For 6 crystals that contain iridium, the table gives formation energy, density and volume per atom as calculated with rMS-RPBEl in VASP 6.6.1.

```
crystal  structure  formation energy (eV/atom)  density (g/cm³)  volume per atom (Å³)
RhIrMo6      P-4m2                      -0.055            11.88                 15.22
RhIrMo6       Pm-3                      -0.051            11.88                 15.22
TiVIrMo      F-43m                      -0.569            11.12                 14.45
InIrO4      I4_1md                      -0.761             8.50                 12.07
GaIrO4      I4_1md                      -0.949             8.54                 10.57
AlIrO4      I4_1md                      -1.475             7.85                  9.98
```

Replacing one element by the next heavier member of its group, as in AlIrO4 9.98 Å³, GaIrO4 10.57 Å³, InIrO4 12.07 Å³, raises the volume per atom at every step. The volume per atom and the formation energy tend to rise together: a crystal whose volume per atom is larger usually has a higher formation energy. Taking the 3 crystals that contain molybdenum as one group, their mean volume per atom is 14.96 Å³, against 10.87 Å³ for the rest.